For 15 crystals that contain gold, the Poisson's ratio, elastic constant C12 and maximum zone-centre phonon frequency without LO shift listed here were calculated with HSE06, using the unnamed code.

| crystal | structure | Poisson's ratio | C12 (GPa) | max. phonon at Γ, no LO shift (cm⁻¹) |
|---|---|---|---|---|
| InAuPd2 | P4/mmm | 0.3309 | 110 | 178.58 |
| InNiAuSn | P3m1 | 0.3553 | 86 | 228.87 |
| Au3N | ReO3 type | 0.3810 | 68 | 469.03 |
| Zn2AlAuTe4 | I-42m | 0.3023 | 40 | 314.49 |
| Y3Zn2Au | P4/mmm | 0.2708 | 57 | 157.15 |
| InNi2Au | P4/mmm | 0.3198 | 111 | 218.85 |
| BaAuSi2Ge | I4mm | 0.2144 | 46 | 308.80 |
| AuPb | NiAs type | 0.3891 | 62 | 142.36 |
| NiAu2Sn | P4/mmm | 0.4363 | 151 | 156.15 |
| La2CuAu | P4/mmm | 0.3200 | 40 | 112.72 |
| SrCuAuGe2 | I-4m2 | 0.2714 | 24 | 222.14 |
| Au4W | I4/m | 0.4108 | 171 | 150.62 |
| NbAu3 | P4/mmm | 0.3728 | 125 | 198.65 |
| InAuSn | half-Heusler | 0.3786 | 57 | 112.56 |
| Ca2AuBrO2 | R-3m | 0.3225 | 47 | 609.35 |

Across the table, the elastic constant C12 is highest for Au4W (171 GPa) and lowest for SrCuAuGe2 (24 GPa). A higher elastic constant C12 is, for the most part, accompanied by a higher Poisson's ratio. An exception appears with InNi2Au and InAuSn. Although InNi2Au has the higher elastic constant C12 (111 GPa against 57 GPa), its Poisson's ratio of 0.3198 is lower than the 0.3786 of InAuSn. Y3Zn2Au and La2CuAu likewise run against the tendency, since Y3Zn2Au combines a higher elastic constant C12 (57 GPa versus 40 GPa for La2CuAu) with a Poisson's ratio of 0.2708, which is lower than the 0.3200 found for La2CuAu.